# Crystals of space group P4mm and their calculated product of resistivity and mean free path and lattice parameter a

Collected here are the product of resistivity and mean free path and lattice parameter a of 9 crystals of space group P4mm. None of the values is taken from experiment, since each was obtained in a PBEsol calculation with VASP 6.6.1.

```
crystal     resistivity × mean free path (×10⁻¹⁶ Ω m²)   a (Å)
TiTaV2Ge2                                        15.10  3.5510
Ti2AlCu                                          11.80  2.8466
HfV2WN2                                           8.22  3.0730
Ni2Ru2SiGe                                       10.60  3.5000
CoCu2Mo                                          10.15  2.6486
HfWMo2N2                                         13.40  3.0864
CuPtIrRu                                          7.90  2.7043
Ni2Pt2SiGe                                       28.86  3.5737
IrRuGePb                                         12.00  3.0570
```

Of all the crystals listed, Ni2Pt2SiGe shows the largest product of resistivity and mean free path (28.86 ×10⁻¹⁶ Ω m²) and CuPtIrRu the smallest (7.90 ×10⁻¹⁶ Ω m²). Crystals with a larger product of resistivity and mean free path tend to have a larger lattice parameter a as well, although the trend is not strict. An exception to the trend appears when Ti2AlCu is compared with HfV2WN2. The product of resistivity and mean free path of Ti2AlCu, 11.80 ×10⁻¹⁶ Ω m², is larger than that of HfV2WN2, 8.22 ×10⁻¹⁶ Ω m², and still its lattice parameter a is smaller, 2.8466 Å against 3.0730 Å. Another exception is found when IrRuGePb is compared with Ni2Ru2SiGe. With 12.00 ×10⁻¹⁶ Ω m² against 10.60 ×10⁻¹⁶ Ω m², IrRuGePb has the larger product of resistivity and mean free path of the two, yet its lattice parameter a is smaller, namely 3.0570 Å as opposed to 3.5000 Å for Ni2Ru2SiGe.